# Density, formation energy, minimum direct gap and effective electron mass of crystals that contain sulfur: calculated values

The table lists 6 crystals that contain sulfur together with their density, formation energy, minimum direct gap and effective electron mass. All values were calculated with TM in VASP 6.6.1.

| crystal | structure | density (g/cm³) | formation energy (eV/atom) | minimum direct gap (eV) | electron mass (mₑ) |
|---|---|---|---|---|---|
| In2Se2S | Cm | 5.05 | −0.5354 | 0.5 | 0.132 |
| Ga2CuPS2 | I-4m2 | 4.35 | −0.4834 | 0.6 | 0.164 |
| LiInS2 | I-42d | 3.47 | −1.0075 | 2.4 | 0.306 |
| Al4SeC2S | I-4 | 3.22 | −0.4980 | 1.5 | 0.314 |
| Al2Se2S | Cm | 3.49 | −0.8954 | 1.4 | 0.384 |
| LiInS2 | R-3m | 4.23 | −1.0275 | 2.1 | 0.475 |

For In2Se2S the density is 5.05 g/cm³, the highest value in the table. For Al4SeC2S it is 3.22 g/cm³, the lowest value. Next we compare the minimum direct gap with the density. Crystals with a larger minimum direct gap mostly have a lower density. An example against the trend is LiInS2 (I-42d) compared with Al4SeC2S. With 2.4 eV against 1.5 eV, LiInS2 (I-42d) has the larger minimum direct gap. Its density, however, is higher: 3.47 g/cm³ against 3.22 g/cm³.